# Films with (110) faces compared by ionisation energy and surface energy

Here we give calculated ionisation energy and surface energy for 6 films with (110) faces. All values come from PBE+D4 runs in CP2K 2026.2.

```
crystal       crystal structure    film  ionisation energy (eV)  surface energy (J/m²)
CdSe(110)           zinc blende   4.3 Å                   5.796                  0.391
KCl(110)              CsCl type  10.9 Å                   5.442                  0.266
GaP(110)            zinc blende  11.5 Å                   5.315                  1.097
LiH(110)              rock salt  12.6 Å                   4.299                  0.918
SrCaSbI(110)             P4/mmm   9.9 Å                   3.533                  0.375
RbH(110)              rock salt  12.6 Å                   3.110                  0.333
```

In this table, surface energy and ionisation energy show no clear relation.